Calculated electron affinity and band gap of sheets that contain sulfur

This table holds calculated values of the electron affinity and band gap for 10 sheets that contain sulfur. All calculations used PBE and were run in PySCF.

| crystal | electron affinity (eV) | band gap (eV) |
|---|---|---|
| Pt2TeS3 | 4.21 | 1.429 |
| PbPS3 | 4.28 | 1.956 |
| VReS4 | 4.39 | 1.093 |
| NbReS4 | 4.44 | 1.180 |
| In8TeSe4S3 | 4.46 | 1.465 |
| InS | 4.80 | 1.680 |
| Bi2Se2S | 5.07 | 0.925 |
| TaRhS4 | 5.47 | 0.496 |
| Bi2S3 | 5.57 | 1.077 |
| ZrSn2S6 | 5.80 | 0.905 |

At the top of the range in band gap sits PbPS3 with 1.956 eV, and at the bottom TaRhS4 with 0.496 eV. In most cases, the crystal with the larger band gap has the smaller electron affinity.

Against the tendency, the electron affinity of InS is larger than that of VReS4 (4.80 eV against 4.39 eV), even though InS has the larger band gap (1.680 eV against 1.093 eV). VReS4 and Bi2S3 have nearly the same band gap (1.093 eV and 1.077 eV), but clearly different electron affinity: 4.39 eV against 5.57 eV.